## Defect formation energy, maximum gap near the Fermi level and maximum shift of a host atom across lithium interstitials

This table gathers the defect formation energy, maximum gap near the Fermi level and maximum shift of a host atom of 7 lithium interstitials, all computed at the LDA level with VASP.

| crystal | crystal structure | defect | defect formation energy (eV) | max. gap near the Fermi level (eV) | max. shift of a host atom (Å) |
|---|---|---|---|---|---|
| MgO | rock salt | Li interstitial, cell of 55 atoms | 5.27 | 5.06 | 0.22 |
| ZnAl2O4 | spinel | Li interstitial, cell of 29 atoms | 2.79 | 4.19 | 0.30 |
| MgZnO2 | R-3m | Li interstitial, −1.6% biaxial strain in the (0001) plane, cell of 29 atoms | 2.76 | 2.76 | 0.32 |
| Ba2SrTi3O9 | P4mm | Li interstitial, cell of 31 atoms | 0.32 | 1.93 | 0.33 |
| Ba2CaWO6 | I4/m | Li interstitial, cell of 31 atoms | 0.75 | 2.99 | 0.37 |
| Li2TaNbO6 | R3 | Li interstitial, cell of 41 atoms | -0.88 | 3.17 | 0.43 |
| Na3ClO | Pm-3m | Li interstitial, cell of 36 atoms | 1.34 | 2.06 | 0.57 |

As a rule, though not without exceptions, the maximum shift of a host atom falls as the defect formation energy rises. The trend fails for the Li interstitial in Na3ClO against the Li interstitial in Ba2SrTi3O9: the Li interstitial in Na3ClO leads in defect formation energy (1.34 eV against 0.32 eV), but its maximum shift of a host atom is larger (0.57 Å against 0.33 Å). The maximum shift of a host atom ranges from 0.22 Å for the Li interstitial in MgO to 0.57 Å for the Li interstitial in Na3ClO.